Listed below are 14 crystals of space group P-4m2 that contain arsenic with their lattice parameter a and density, as calculated with PET-OMat-S in UPET 0.3.1.

| crystal | a (Å) | density (g/cm³) |
|---|---|---|
| AlGa2AsN4 | 3.2504 | 5.0 |
| B2SbAs | 3.5747 | 5.6 |
| AlInAs2N4 | 3.5989 | 5.2 |
| Al3GaAs2N2 | 3.6141 | 4.2 |
| InBAs2 | 3.7729 | 5.5 |
| Hf2AlAsTe2 | 3.7868 | 8.7 |
| Mn2AgPdAs2 | 3.9193 | 7.8 |
| Mg4ZnCdAs4 | 3.9223 | 4.5 |
| Mg2CdAs2 | 3.9264 | 4.7 |
| AlGaAsP | 3.9760 | 3.8 |
| Al2SbAs | 4.2275 | 3.9 |
| Ga2SbAs | 4.2362 | 5.2 |
| CdSnAs2 | 4.3472 | 5.3 |
| In2SbAs | 4.5403 | 5.4 |

Of the crystals listed, In2SbAs had the largest lattice parameter a, 4.5403 Å, and AlGa2AsN4 had the smallest lattice parameter a, 3.2504 Å. Between the lattice parameter a and the density, the table revealed no consistent tendency.